Crystals that contain cobalt: elastic constant C12, elastic constant C33 and volume per atom

Scope: 8 crystals that contain cobalt. Quantities: elastic constant C12, elastic constant C33 and volume per atom. All were calculated with MACE-MPA-0 in MACE.

```
crystal             C12 (GPa)  C33 (GPa)  volume per atom (Å³)
Co2NiRu (P3m1)            167      392.2                  11.8
Co8Pd3Ir3 (P3m1)          169      356.9                  12.9
Fe2Co3Ni (P3m1)           107      327.5                  11.4
InCo4Ni2Sb (R-3m)         137      288.9                  12.8
Co3Cu3Sn2 (R-3m)          106      278.1                  13.5
Al10CoMo (R-3)             81      210.5                  14.7
Al2CoMo (P4/mmm)          134      202.6                  13.3
CoPd3Te2Se2 (P3m1)         93      129.5                  19.6
```

Co2NiRu has the highest elastic constant C33 in the table, at 392.2 GPa. CoPd3Te2Se2 has the lowest, at 129.5 GPa. Crystals with a larger volume per atom mostly have a lower elastic constant C33.

Compare Co2NiRu and Fe2Co3Ni. Volume per atom: 11.8 Å³ and 11.4 Å³. Elastic constant C33: 392.2 GPa and 327.5 GPa. So Co2NiRu has the larger volume per atom but the higher elastic constant C33. Grouped by whether they contain nickel: mean elastic constant C33 is 336.2 GPa for the 3 that do and 235.5 GPa for those that do not.